Reading a table of electron affinity and ionisation energy for films that contain indium

Here we look at 13 films that contain indium. For each one, the electron affinity and ionisation energy were computed with PBE, using SIESTA, and the results are collected in the table. The structures used here were relaxed beforehand with PBEsol, another method.

\begin{tabular}{lrrrr}
\hline
crystal & crystal structure & film & electron affinity (eV) & ionisation energy (eV) \\
\hline
Sc2GaInO6(10-10) & P-3m1 & 5.8 Å & 4.4 & 5.77 \\
AlGaInAs3(11-20) & P3m1 & 4.1 Å & 3.5 & 5.23 \\
InP(110) & zinc blende & 4.2 Å & 3.4 & 5.23 \\
InCuSe2(110) & I-42d & 8.2 Å & 4.2 & 5.06 \\
AlInAs2(11-20) & R3m & 6.2 Å & 4.6 & 5.04 \\
In3As2P(11-20) & P3m1 & 6.4 Å & 4.4 & 4.93 \\
Al3In2As4P(010) & Imm2 & 6.2 Å & 4.9 & 4.93 \\
In3AsPN(11-20) & P3m1 & 8.0 Å & 4.2 & 4.92 \\
In2SbAs(11-20) & R3m & 4.5 Å & 3.4 & 4.82 \\
GaIn4Sb3As2(11-20) & R3m & 4.4 Å & 3.5 & 4.80 \\
In3SbAsP(11-20) & P3m1 & 8.7 Å & 3.7 & 4.73 \\
Al2Ga2InSb5(11-20) & R3m & 6.6 Å & 4.5 & 4.57 \\
YAlInN3(11-20) & P3m1 & 6.5 Å & 3.6 & 3.65 \\
\hline
\end{tabular}

If you look for a link between electron affinity and ionisation energy here, you will not find a clear one.